## A table of mean nearest-neighbour distance and density for crystals of space group Pmm2

This table lists the mean nearest-neighbour distance and density of 8 crystals of space group Pmm2. The values were calculated with LDA in VASP. The calculations did not produce the mean atomic mass. It was worked out from the formula.

```
crystal       mean nearest-neighbour distance (Å)  mean atomic mass (u)  density (g/cm³)
Al3Ga3Sb4As2                                2.550                 77.25            4.892
ZrTiMo2Si4                                  2.561                 55.42            6.072
TaNbNi12Mo2                                 2.455                 73.13           10.686
Al2B2AsPN2                                  1.828                 26.19            3.012
WMoSiN                                      2.248                 80.47           10.715
ZrHf2TiO8                                   1.990                 52.01            8.342
CsCdI2Br                                    3.021                115.80            5.406
AlInSbAs                                    2.565                 84.62            5.046
```

I could not find a clear trend between the mean atomic mass and the density in this table. Of all crystals in the table, WMoSiN has the highest density, at 10.715 g/cm³. Al2B2AsPN2 has the lowest density, at 3.012 g/cm³.